A table of maximum gap near the Fermi level and maximum atomic spin moment for silicon vacancies

This table collects calculated values for 8 silicon vacancies. The properties shown are maximum gap near the Fermi level and maximum atomic spin moment, and every value comes from PBEsol calculations in GPAW 26.7.0.

```
crystal     crystal structure                                                                 defect  max. gap near the Fermi level (eV)  max. spin moment of an atom (μB)
HfSi2GeO8                 I-4                             Si vacancy (site 1 of 2), cell of 23 atoms                                 2.7                              0.42
SnSiO4                   Cmmm  Si vacancy, +1.5% biaxial strain in the (001) plane, cell of 23 atoms                                 2.1                              0.36
Si5GeN8                   I-4                             Si vacancy (site 1 of 2), cell of 27 atoms                                 3.0                              0.25
Si3N4                   I-43d                                           Si vacancy, cell of 27 atoms                                 3.3                              0.23
Si3Ge2SnN8                 Pm                             Si vacancy (site 1 of 3), cell of 27 atoms                                 1.3                              0.17
SiC                  wurtzite                                           Si vacancy, cell of 47 atoms                                 1.4                              0.15
SiSn3C4                 P-43m                                           Si vacancy, cell of 31 atoms                                 1.0                              0.14
Si5SnC6                  P3m1                             Si vacancy (site 3 of 5), cell of 47 atoms                                 0.5                              0.05
```

The crystal with the largest maximum gap near the Fermi level is the Si vacancy in Si3N4 (3.3 eV), and the one with the smallest maximum gap near the Fermi level is the Si vacancy in Si5SnC6 (0.5 eV). There is a tendency in the table: where the maximum gap near the Fermi level is larger, the maximum atomic spin moment is usually larger as well. It is a tendency, not a strict law, so some crystals may not follow it.

We can see an exception when we compare the Si vacancy in Si3N4 with the Si vacancy in HfSi2GeO8. The Si vacancy in Si3N4 has the larger maximum gap near the Fermi level (3.3 eV against 2.7 eV), and yet its maximum atomic spin moment of 0.23 μB is smaller than the 0.42 μB of the Si vacancy in HfSi2GeO8. Taking the mean maximum gap near the Fermi level over the 3 crystals that contain carbon gives 1.0 eV. For the remaining crystals, the mean is 2.5 eV.